**Tabulated longitudinal speed of sound and shear modulus of crystals of three elements**

This memo reports the longitudinal speed of sound and shear modulus of 14 crystals of three elements. All values were calculated with EAM using LAMMPS.

```
crystal,structure,longitudinal speed of sound (km/s),shear modulus (GPa)
Ta8Co3Ni,P422,3.916,49.5
FeCoPt,Imm2,4.255,46.7
TiCuAg2,P3m1,4.281,33.4
Co2CuPt,P2/m,4.380,53.6
Co2PdPt,P2_1/m,4.727,60.2
Fe2CoNi,R3m,4.876,45.2
FeCo2Pd2,C2/m,4.961,50.0
FeCo2Pd3,Pmm2,5.036,55.9
Fe2Ni9Pt,P-3m1,5.169,72.8
Co10NiAg,P3m1,5.245,58.2
FeCo2Ni,R-3m,5.271,57.1
AlW2Mo,Imm2,5.355,91.6
Fe6CoPt,P4/mmm,5.515,85.4
CuPtMo6,Pm-3,5.706,100.0
```

The shear modulus ranges from 33.4 GPa for TiCuAg2 to 100.0 GPa for CuPtMo6. A tendency is apparent: where the shear modulus is higher, the longitudinal speed of sound is usually higher as well. This does not hold for Co2PdPt and FeCo2Pd3. The shear modulus is 60.2 GPa for Co2PdPt and 55.9 GPa for FeCo2Pd3, whereas the longitudinal speed of sound is 4.727 km/s for Co2PdPt and 5.036 km/s for FeCo2Pd3, so that the longitudinal speed of sound of Co2PdPt is lower. A mean shear modulus of 56.2 GPa is obtained for the 10 crystals that contain cobalt, against 74.5 GPa for all others.